Results for crystals of space group P4mm: density of states near the Fermi level and maximum atomic spin moment

This table collects calculated values of density of states near the Fermi level and maximum atomic spin moment for 12 crystals of space group P4mm. The calculations used LDA as implemented in SIESTA. The crystal structures had been relaxed beforehand with a different method, PBEsol. Calculations of this kind do not show whether all of these crystals can be made. Some of them exist only on paper.

| crystal | DOS within 0.2 eV of the Fermi level (states/eV per atom) | max. spin moment of an atom (μB) |
|---|---|---|
| Mn5Co3NiPt | 0.87 | 3.2 |
| AlGaCo2Cu2Ru2 | 1.24 | 0.9 |
| MnFeCo3Ni3 | 1.42 | 2.5 |
| ZnCo3Ni3Pd | 1.21 | 1.7 |
| CoNi3Pt4 | 1.47 | 1.7 |
| Fe5Co3NiPt | 0.93 | 2.7 |
| MnFeNiPd | 0.82 | 3.4 |
| Ni3PdPt4 | 1.72 | 0.6 |
| Fe4Co2NiPd | 1.00 | 2.8 |
| Mn3CoNiPt | 0.78 | 3.6 |
| Fe3NiPtIr | 1.25 | 2.9 |
| Ti2Ta2Co5Ni | 1.35 | 0.0 |

Of all crystals in the table, Ni3PdPt4 has the highest density of states near the Fermi level, at 1.72 states/eV per atom. The lowest density of states near the Fermi level belongs to Mn3CoNiPt, at 0.78 states/eV per atom. Crystals with a higher density of states near the Fermi level tend to have a smaller maximum atomic spin moment. The tendency does not hold for MnFeCo3Ni3 and AlGaCo2Cu2Ru2. Although the density of states near the Fermi level is higher for MnFeCo3Ni3, at 1.42 states/eV per atom compared with 1.24 states/eV per atom, its maximum atomic spin moment of 2.5 μB is larger than the 0.9 μB of AlGaCo2Cu2Ru2. The comparison of CoNi3Pt4 and Ti2Ta2Co5Ni likewise runs against the tendency. CoNi3Pt4 has a density of states near the Fermi level of 1.47 states/eV per atom, which is higher than the 1.35 states/eV per atom of Ti2Ta2Co5Ni. Its maximum atomic spin moment of 1.7 μB is nevertheless larger than the 0.0 μB of Ti2Ta2Co5Ni.